Data for point defects in crystals that contain silicon: defect formation energy and gap between filled and empty levels

The table below lists the defect formation energy and gap between filled and empty levels of 16 point defects in crystals that contain silicon, as I calculated them with PBE in Quantum ESPRESSO.

```
crystal	crystal structure	defect	defect formation energy (eV)	gap between filled and empty levels (eV)
SiSn3O8	C2/m	Sn vacancy (site 1 of 2), cell of 35 atoms	9.9	0.06
ScTaSi2O8	I-4m2	O vacancy (site 1 of 2), cell of 35 atoms	5.5	1.96
Si4GeC5	R3m	Si-on-C antisite (site 3 of 5), cell of 40 atoms	4.0	0.13
SiC	P3m1	C vacancy (site 5 of 5), cell of 39 atoms	3.5	0.22
Si2GeSnO8	Cmmm	O vacancy (next to 1 O, 2 Si and 1 Sn), cell of 23 atoms	3.4	2.34
Si5Ge	P3m1	Ge interstitial, cell of 37 atoms	3.1	0.04
SiGe	Pmma	Ge vacancy, cell of 31 atoms	3.0	0.00
ZrSi5N8	I-4	N interstitial, cell of 29 atoms	2.7	0.32
Si3Ge3N8	P-6	Li interstitial, cell of 29 atoms	1.3	0.00
LaAlSi	I4_1md	Si-on-Al antisite, cell of 30 atoms	0.3	0.00
Cr2MoSi6	C222	Cr-on-Mo antisite, cell of 36 atoms	0.3	0.22
HfSiC2	R3m	Si-on-Hf antisite, cell of 28 atoms	0.2	1.31
VInSi2O8	I-4m2	V-on-Si antisite (site 1 of 2), cell of 36 atoms	0.1	0.00
Si3Sn	P3m1	Si-on-Sn antisite, cell of 36 atoms	-0.7	0.12
Si	diamond	F interstitial, cell of 33 atoms	-1.4	0.00
Mg2SiGeO6	R3	Si-on-Ge antisite, cell of 40 atoms	-2.9	4.50
```

A mean gap between filled and empty levels of 1.77 eV is found for the 5 crystals that contain oxygen, against 0.21 eV for the remaining ones. The gap between filled and empty levels and the defect formation energy do not appear to be related in any clear way here. The defects carry no charge, and each energy assumes that atoms are exchanged with the pure elements.